Results for crystals of space group F-43m (minimum optical phonon frequency, elastic constant C11 and elastic constant C12)

What follows are calculated minimum optical phonon frequency, elastic constant C11 and elastic constant C12 for 11 crystals of space group F-43m. I did the calculations in SevenNet at the SevenNet-l3i5 level.

```
crystal    min. optical phonon at Γ (cm⁻¹)  C11 (GPa)  C12 (GPa)
TaNb2W                                 103     268.90        182
VFeIrGe                                 83     229.08        182
Al4CdCuO8                              137     218.12        156
MgZnAl4O8                              194     263.73        149
NbMnTlCo                                59     172.19        148
MgZnGa4O8                              119     221.53        136
MgZrAlRu                                80     120.99        116
ZnIn4CdO8                               77     186.98        112
MgZnIn4O8                               78     194.34        108
MgSc4ZnO8                              115     209.73        107
TiSiO4                                  30     126.15         95
```

TaNb2W comes out on top in elastic constant C11 at 268.90 GPa, while MgZrAlRu sits at the bottom with 120.99 GPa. Where the elastic constant C11 is higher, the minimum optical phonon frequency is mostly higher as well. I'd point out TaNb2W and Al4CdCuO8 as a counterexample. TaNb2W has an elastic constant C11 of 268.90 GPa and Al4CdCuO8 one of 218.12 GPa, while their minimum optical phonon frequencies are 103 cm⁻¹ and 137 cm⁻¹, so the minimum optical phonon frequency of TaNb2W is lower. With an elastic constant C11 of 268.90 GPa, TaNb2W is close to MgZnAl4O8 at 263.73 GPa. Their minimum optical phonon frequencies, though, are 103 cm⁻¹ and 194 cm⁻¹.